Calculations with r2SCAN in GPAW provided the net spin moments per atom of the 14 crystals that contain cobalt listed here. Before these calculations, all structures had been relaxed with PBEsol. The mean atomic mass is derived from the composition and does not depend on the calculations.

| crystal | net moment per atom (μB) | mean atomic mass (u) |
|---|---|---|
| FeCo (R-3m) | 2.2 | 57.4 |
| CrCdFeCo (F-43m) | 2.0 | 69.8 |
| ZnCrFeCo (F-43m) | 1.8 | 58.0 |
| Fe2CoCu (I4/mmm) | 1.8 | 58.5 |
| Fe2CoCu (Pmmm) | 1.8 | 58.5 |
| FeCo2Si (Heusler) | 1.5 | 50.4 |
| CoNi (P4/nmm) | 1.3 | 58.8 |
| Co2Cu (CdI2 type) | 1.2 | 60.5 |
| CoRu (P4/nmm) | 1.0 | 80.0 |
| CoIr (P4/mmm) | 0.9 | 125.6 |
| VGaCo2 (Heusler) | 0.5 | 59.6 |
| Al2CoO4 (spinel) | 0.4 | 25.3 |
| CoS2 (Pa-3) | 0.3 | 41.0 |
| Co3Sn2S2 (R-3m) | 0.1 | 68.3 |

Within this set, knowing the mean atomic mass of a crystal says little about its net spin moment per atom. The largest net spin moment per atom belongs to FeCo (2.2 μB). The smallest belongs to Co3Sn2S2 (0.1 μB). The 6 crystals that contain iron have a mean net spin moment per atom of 1.9 μB. For the others, the mean is 0.7 μB. The mean atomic mass hardly distinguishes Fe2CoCu (I4/mmm) from VGaCo2, at 58.5 u and 59.6 u. The net spin moment per atom, at 1.8 μB and 0.5 μB, does.